For 15 crystals of space group P-3m1, the volume per atom and Young's modulus were calculated at the PET-MAD-S 1.6 level using UPET. The results are collected in the following table.

\begin{tabular}{lrr}
\hline
crystal & volume per atom (Å³) & Young's modulus (GPa) \\
\hline
Cu9Au2Pt & 12.9 & 155.7 \\
Ba3TiSn2O9 & 13.7 & 263.0 \\
In2CuAu & 20.5 & 35.1 \\
InAuSn2 & 26.4 & 38.1 \\
Na3ICl2 & 25.5 & 35.5 \\
Ta3WC2 & 13.4 & 330.9 \\
Al5Cu & 15.2 & 71.3 \\
Lu2ScCd9 & 22.2 & 61.8 \\
Ge3TeS2 & 22.1 & 94.0 \\
Na5Li & 35.3 & 8.7 \\
KTlI2 & 44.3 & 14.9 \\
Sc2AlRu3 & 15.3 & 169.3 \\
Ti4AlInN2 & 13.8 & 250.3 \\
BaCaGa4P4 & 22.3 & 119.0 \\
AlCu2Ag & 13.9 & 126.3 \\
\hline
\end{tabular}

- Reading down the volume per atom column, the largest value is that of KTlI2, 44.3 Å³, and the smallest value is that of Cu9Au2Pt, 12.9 Å³.
- The volume per atom and the Young's modulus tend to run in opposite directions: where the volume per atom is larger, the Young's modulus is usually lower.
- Compare BaCaGa4P4 and In2CuAu: the volume per atom is 22.3 Å³ for BaCaGa4P4 and 20.5 Å³ for In2CuAu, so BaCaGa4P4 has the larger volume per atom. Its Young's modulus, however, is higher: 119.0 GPa against 35.1 GPa.
- Ba3TiSn2O9 and AlCu2Ag have nearly the same volume per atom, 13.7 Å³ and 13.9 Å³, but clearly different Young's moduli: 263.0 GPa and 126.3 GPa.
- The mean volume per atom is 14.6 Å³ over the 4 crystals that contain aluminium and 23.5 Å³ over the rest.